Set out below are the maximum gap near the Fermi level and defect formation energy of 8 oxygen vacancies in crystals that contain oxygen. Every value was calculated with Quantum ESPRESSO 7.5, using PBE.

| crystal | crystal structure | defect | max. gap near the Fermi level (eV) | defect formation energy (eV) |
|---|---|---|---|---|
| BaSrHf2O6 | P4/mmm | O vacancy (site 1 of 2), cell of 29 atoms | 2.7 | 6.41 |
| ZrHf2TiO8 | Cmm2 | O vacancy (site 4 of 4), cell of 23 atoms | 2.6 | 6.19 |
| GaBO3 | R-3c | O vacancy, cell of 39 atoms | 2.9 | 5.65 |
| PbTiO3 | P4mm | O vacancy (2-fold site), +0.5% biaxial strain in the (001) plane, cell of 29 atoms | 1.0 | 4.72 |
| AlGa2InO6 | Cm | O vacancy (next to 2 Al and 1 Ga), cell of 29 atoms | 1.1 | 4.45 |
| HfSn3O8 | Pmmm | O vacancy (site 4 of 4), cell of 23 atoms | 0.8 | 3.84 |
| SiSn3O8 | C2/m | O vacancy (next to 1 Si), cell of 35 atoms | 1.5 | 3.52 |
| NiO | R-3m | O vacancy, cell of 27 atoms | 0.4 | 1.08 |

Taken as a whole, the table shows the maximum gap near the Fermi level increasing with the defect formation energy, albeit not in every case. Compare the O vacancy in PbTiO3 with the O vacancy in SiSn3O8. With 4.72 eV against 3.52 eV, the O vacancy in PbTiO3 has a higher defect formation energy, yet its maximum gap near the Fermi level of 1.0 eV is smaller than the 1.5 eV of the O vacancy in SiSn3O8. In what follows the defects carry no charge, and the pure elements serve as the reference for atoms added or removed.